# Calculated density of states near the Fermi level and work function of films that contain boron

Using Quantum ESPRESSO 7.5, I obtained the density of states near the Fermi level and work function of 18 films that contain boron at the PBEsol level. These calculated values are listed in the table.

```
crystal,crystal structure,film,DOS within 0.2 eV of the Fermi level (states/eV per atom),work function (eV)
Co3B(001),Pnma,6.5 Å,1.2,5.080
CoNiB(010),Ima2,7.4 Å,1.0,4.437
LaCo2B2(100),I4/mmm,5.3 Å,0.7,3.814
Fe3NiB2(110),Fmm2,7.2 Å,0.7,4.523
La3Ni2B2N3(100),I4/mmm,5.6 Å,0.5,2.765
MoB2(11-20),P6/mmm,9.1 Å,0.5,5.397
Ru2B3(10-10),P6_3/mmc,7.5 Å,0.4,5.139
Mg2MnB6(001),C2/m,6.1 Å,0.4,3.889
SrHfB2C2(11-20),P-3m1,5.9 Å,0.4,2.574
ZrTi3B2C2(100),–,"9 Å, Zr at the surface",0.4,3.126
HfTi3B2C2(100),–,"9 Å, Hf at the surface",0.4,3.312
YB2(11-20),P6/mmm,8.2 Å,0.4,3.075
RuB2(100),Pmmn,5.7 Å,0.4,5.177
CoB4(010),Pnnm,8.0 Å,0.3,5.528
MgAl2B6(10-11),–,"12 Å, Mg at the surface",0.3,3.987
Mg2Al3B10(11-20),–,"8 Å, Mg at the surface",0.2,4.305
AlB2(10-11),–,"12 Å, Al at the surface",0.1,4.577
B4SbAs3(110),–,"14 Å, Sb at the surface",0.1,4.429
```

In this table I find no clear relation between the work function and the density of states near the Fermi level. The 3 crystals that contain carbon have a mean work function of 3.004 eV, compared with 4.408 eV for the remaining ones.